The following table gives the density and mean nearest-neighbour distance of 19 crystals of space group Cm. The values are results of PBEsol calculations carried out in GPAW 26.7.0. The column of mean atomic mass derives from the formula alone, not from the calculations.

| crystal | mean atomic mass (u) | density (g/cm³) | mean nearest-neighbour distance (Å) |
|---|---|---|---|
| Ti3NbSi8 | 38.4 | 4.5 | 2.492 |
| SiGeN2O | 28.9 | 3.7 | 1.721 |
| Si3GeSn2 | 65.7 | 4.4 | 2.459 |
| HfSiGeN4 | 47.9 | 7.4 | 1.879 |
| TaVH | 77.6 | 11.6 | 1.829 |
| Zr4Si5Ge3 | 60.3 | 5.9 | 2.592 |
| Na4TiZn2SnSe6S2 | 58.0 | 4.0 | 2.507 |
| Si11C | 26.7 | 2.4 | 2.204 |
| TaNb3P4 | 72.9 | 7.8 | 2.517 |
| NaLiY2S4 | 42.0 | 3.4 | 2.662 |
| Si5Ge2Sn | 50.5 | 3.8 | 2.392 |
| Mg3ZnS4 | 33.3 | 2.6 | 2.383 |
| Al5NiCu | 36.7 | 4.3 | 2.530 |
| AlGaSeS2 | 48.0 | 4.0 | 2.355 |
| GeSn2Sb | 108.0 | 7.2 | 2.820 |
| Ge2Sb2Te4Se | 108.7 | 6.2 | 2.795 |
| Ge4SnTe5 | 104.7 | 6.4 | 2.859 |
| Al2InB3N6 | 23.8 | 4.0 | 1.600 |
| Ga2InSb2As | 95.5 | 5.6 | 2.567 |

Of the crystals in the table, Ge4SnTe5 has the largest mean nearest-neighbour distance, at 2.859 Å, and Al2InB3N6 the smallest, at 1.600 Å. On the whole, the mean atomic mass is higher where the mean nearest-neighbour distance is larger. The tendency fails for Al5NiCu relative to TaVH: the mean nearest-neighbour distance is larger for Al5NiCu (2.530 Å, as against 1.829 Å), whereas the mean atomic mass is lower (36.7 u, as against 77.6 u).